Maximum atomic spin moment and work function of films that contain gadolinium

Unnamed-code calculations with PBEsol give the maximum atomic spin moment and work function of the 6 films that contain gadolinium listed here.

```
crystal,crystal structure,film,max. spin moment of an atom (μB),work function (eV)
GdScPt6(111),–,"9 Å, Sc at the surface",6.90,4.90
GdPt3(111),Cu3Au type,9.4 Å,6.93,4.29
GdYGe2(010),Amm2,4.3 Å,7.05,3.75
Eu3Gd2O5(110),–,"9 Å, Gd at the surface",6.78,3.13
GdMgGa(10-10),P-62m,6.3 Å,7.09,3.07
GdY5(010),Amm2,3.6 Å,7.33,2.83
```

Among these crystals, GdScPt6(111) shows the largest work function and GdY5(010) the smallest, with 4.90 eV and 2.83 eV. Maximum atomic spin moment and work function tend to move in opposite directions across the table. An exception is GdPt3(111): its maximum atomic spin moment is larger than that of Eu3Gd2O5(110) (6.93 μB against 6.78 μB), yet its work function is larger (4.29 eV against 3.13 eV).